### Crystals that contain oxygen: minimum direct gaps

This page collects 18 crystals that contain oxygen together with their minimum direct gaps, which we calculated with r2SCAN+rVV10 using VASP 6.6.1. Structure relaxation was done separately with r2SCAN before the calculations shown here. The mean atomic mass is included for reference and is fixed by the formula, not by any calculation.

```
crystal                    mean atomic mass (u)  minimum direct gap (eV)
Sr2SnPbO6 (Fm-3m)                          59.7                    0.456
TiWO5 (I4mm)                               44.5                    1.076
Nb2O5 (I4/mmm)                             38.0                    1.424
TiWO5 (Pm)                                 44.5                    1.891
Bi2TeO6 (Cmce)                             71.3                    2.011
TaPb2BiO6 (R-3)                            90.0                    2.249
MgCdPb2O4 (Pm)                             76.9                    2.438
BaZrAl2O6 (P4/mmm)                         37.9                    2.526
HfPbO3 (cubic perovskite)                  86.7                    2.882
SiBi12O20 (I23)                            86.5                    3.131
NaTi2BiO6 (R3)                             42.4                    3.203
Ta2O5 (Cmmm)                               63.1                    3.275
CaSn2PbO6 (P4/mmm)                         58.1                    3.378
NaCO2 (P2_1/c)                             16.7                    3.802
TiSiO4 (P2)                                23.3                    4.041
SrHfO3 (I4/mcm)                            62.8                    4.690
Hf3SnO8 (P-43m)                            65.2                    4.703
MgSiO3 (C2/c)                              20.1                    5.569
```

In this table the mean atomic mass and the minimum direct gap show no clear relation to each other. For the 3 crystals that contain silicon, the minimum direct gap averages 4.247 eV, whereas the other crystals come to 2.667 eV on average.